**Net spin moment per atom and density calculated for crystals that contain antimony**

Listed here are 14 crystals that contain antimony together with their net spin moment per atom and density, which were obtained from PBEsol calculations in the unnamed plane-wave code. Unlike the other columns, the mean atomic mass comes from the formula alone, not from the calculations.

```
crystal          structure  net moment per atom (μB)  mean atomic mass (u)  density (g/cm³)
Gd2SbO2             I4/mmm                      2.79                  93.7             7.94
Mn3Cu2PtSb3           P3m1                      1.43                  94.7             8.54
MnSb             NiAs type                      1.43                  88.3             7.81
MnCuSb        half-Heusler                      1.41                  80.1             7.48
MnCrSb2               Pnnm                      1.34                  87.6             7.67
MnNiSb        half-Heusler                      1.33                  78.5             7.94
FeNiSb        half-Heusler                      1.13                  78.8             8.20
Mn2PtRuSb2          Pmn2_1                      1.10                 108.3            10.61
ErNiSb        half-Heusler                      0.95                 115.9             9.45
Eu3Sb5O12            I-43m                      0.90                  62.8             6.56
FeSb2                 Pa-3                      0.49                  99.8             8.12
KCrSbO3               Imm2                      0.47                  43.5             4.95
In2Co3Pd3Sb2          Pmm2                      0.24                  96.9             9.57
InNi2SbO6               R3                      0.00                  45.0             6.84
```

No clear relation between the mean atomic mass and the net spin moment per atom is apparent in this table.